# Effective electron mass and mean nearest-neighbour distance of crystals that contain selenium

Using VASP with TPSS, the effective electron mass and mean nearest-neighbour distance were calculated for 15 crystals that contain selenium. The table shows the results. The mean atomic mass is not a result of the calculations. It follows directly from the formula.

| crystal | mean atomic mass (u) | electron mass (mₑ) | mean nearest-neighbour distance (Å) |
|---|---|---|---|
| Mg3CdSe4 (Cm) | 62.7 | 0.18 | 2.6007 |
| Mg2HgSeS2 (P3m1) | 65.4 | 0.13 | 2.5208 |
| Zn4TeSeS2 (Pmm2) | 66.5 | 0.13 | 2.4238 |
| MgAlSe2I (P2/m) | 67.2 | 0.18 | 2.6119 |
| Mg3Te2Se (Imm2) | 67.8 | 0.19 | 2.6708 |
| ZnSe (zinc blende) | 72.2 | 0.11 | 2.4615 |
| MgCd2Se2S (P3m1) | 73.2 | 0.21 | 2.7544 |
| MgZnCd8Se10 (Pm) | 88.9 | 0.09 | 2.6279 |
| Hf2SeN2 (P-3m1) | 92.8 | 0.42 | 2.2841 |
| CdSe (wurtzite) | 95.7 | 0.08 | 2.6827 |
| CdSe (zinc blende) | 95.7 | 0.07 | 2.6852 |
| MgPb2Se2S (P3m1) | 104.8 | 0.25 | 2.8923 |
| MgHgTeSe (R3m) | 107.9 | 0.05 | 2.7159 |
| Sb2As2Te5Se (Pm) | 111.0 | 0.55 | 2.8133 |
| Bi2Sb2Te5Se (Pm) | 137.8 | 0.12 | 3.0164 |

No clear connection between mean atomic mass and effective electron mass appears among the crystals listed. Sb2As2Te5Se has the largest effective electron mass in the table, 0.55 mₑ, and MgHgTeSe the smallest, 0.05 mₑ.